# Results for point defects in crystals that contain aluminium: gap between filled and empty levels and defect formation energy

Each row of the table is one of 6 point defects in crystals that contain aluminium. The columns give the gap between filled and empty levels and defect formation energy. All entries were obtained with PBEsol in ABINIT 10.8.3.

| crystal | crystal structure | defect | gap between filled and empty levels (eV) | defect formation energy (eV) |
|---|---|---|---|---|
| AlN | wurtzite | Li interstitial, cell of 37 atoms | 0.0 | 3.9 |
| AlGaO3 | R3c | Al-on-Ga antisite, cell of 40 atoms | 4.0 | -2.9 |
| GaAlP2 | P-4m2 | Al-on-Ga antisite, cell of 32 atoms | 1.5 | -0.3 |
| GaAlSb2 | Pm | Sb vacancy (site 3 of 6), cell of 23 atoms | 0.0 | 3.1 |
| AlIn2N3 | Imm2 | Al-on-In antisite, cell of 30 atoms | 0.7 | -2.7 |
| ScAl2GaO6 | R3 | Al-on-Ga antisite, cell of 40 atoms | 4.5 | -2.8 |

The gap between filled and empty levels and the defect formation energy tend to move in opposite directions. This holds for most entries. Compare the Al-on-Ga antisite in GaAlP2 with the Al-on-In antisite in AlIn2N3. The Al-on-Ga antisite in GaAlP2 has the larger gap between filled and empty levels of the two, 1.5 eV against 0.7 eV. Its defect formation energy is still higher, -0.3 eV against -2.7 eV. This pair is an exception. The defects are neutral. Their energies refer to atoms exchanged with the pure elements.